Computed shear modulus, formation energy and elastic constant C33 of crystals that contain boron

The table below lists shear modulus, formation energy and elastic constant C33 for 18 crystals that contain boron. All values were calculated with PET-MAD-S 1.6 in UPET.

```
crystal             shear modulus (GPa)  formation energy (eV/atom)  C33 (GPa)
Al3B3Sb5P (P3m1)                   45.1                       0.096      177.3
YB2C2 (P4/mbm)                    104.1                      -0.591      192.9
In5BN6 (P31m)                      71.4                      -0.145      288.0
Al2In2BAs5 (R3m)                   34.0                      -0.225      151.8
Ga2InB2As5 (I-4m2)                 52.8                      -0.079      153.6
GaB4N5 (R3m)                      241.1                      -0.936      868.4
LaB5C (P4mm)                      112.4                      -0.425      442.8
Tl2BC2 (I4/mmm)                    26.6                       1.118      146.1
GaB4As2N3 (R3m)                    42.5                      -0.121      485.6
ZrBN2Cl (I-4m2)                    34.4                      -1.384      319.1
Al2InBSb4 (P3m1)                   28.8                       0.068      128.9
AlInB2P4 (R3m)                     54.1                      -0.149      251.6
SrHfB2C2 (P-3m1)                  170.0                      -0.218      305.6
Ga6BSb7 (R3m)                      33.3                      -0.088      117.2
B3PN2 (I-4m2)                     210.3                      -0.600      559.3
GaB2P3 (I-4m2)                    104.7                      -0.327      264.0
GaInB2Sb2P2 (P3m1)                 49.4                      -0.027      213.5
B4P3N (R3m)                       141.4                      -0.345      514.0
```

The shear modulus of GaB4N5 is the highest in the set (241.1 GPa). The shear modulus of Tl2BC2 is the lowest (26.6 GPa). Sorting by shear modulus roughly sorts by elastic constant C33 too. A higher shear modulus mostly means a higher elastic constant C33. The trend fails for YB2C2 and GaB4As2N3. Of the two, YB2C2 has the higher shear modulus, at 104.1 GPa against 42.5 GPa. Yet its elastic constant C33 of 192.9 GPa is lower than the 485.6 GPa of GaB4As2N3. The same kind of exception occurs for Ga2InB2As5 and ZrBN2Cl. Ga2InB2As5 has the higher shear modulus, 52.8 GPa compared with 34.4 GPa. Its elastic constant C33, however, is lower, 153.6 GPa compared with 319.1 GPa. Mean shear modulus: 39.1 GPa for the 4 crystals that contain antimony, 100.0 GPa for the rest.